Point defects in crystals that contain oxygen, calculated maximum atomic spin moment and maximum gap near the Fermi level

GPAW calculations with HSE06@PBE gave the maximum atomic spin moment and maximum gap near the Fermi level of the 10 point defects in crystals that contain oxygen set out in the table. Before these calculations, all structures were relaxed with r2SCAN.

```
crystal    crystal structure                            defect  max. spin moment of an atom (μB)  max. gap near the Fermi level (eV)
B2O3                  P3_121  F interstitial, cell of 46 atoms                              0.33                               5.582
K2CdSe2O6               R-3m        Al-doped, cell of 44 atoms                              0.17                               4.181
Na2SO4                  Fddd        Cd-doped, cell of 28 atoms                              0.28                               3.654
YAlO3                    R32                           16.7% N                              0.25                               2.601
SnO2                   I-42d      Sn vacancy, cell of 23 atoms                              0.60                               2.482
CaZn3O4                 Amm2                           12.5% N                              0.28                               2.406
NaReO4                I4_1/a                           6.25% N                              0.25                               2.264
AlBO3                   R-3c                           4.17% P                              0.30                               2.249
SiO2                P4_2/mnm         P-doped, cell of 24 atoms                              0.35                               2.238
Ta2O5                   C2/c                              5% N                              0.25                               2.198
```

No obvious pattern links the maximum gap near the Fermi level of these crystals to their maximum atomic spin moment. For maximum gap near the Fermi level, the extremes are the F interstitial in B2O3 at 5.582 eV and Ta2O5 with 5% N at 2.198 eV, the former being the largest and the latter the smallest in the set.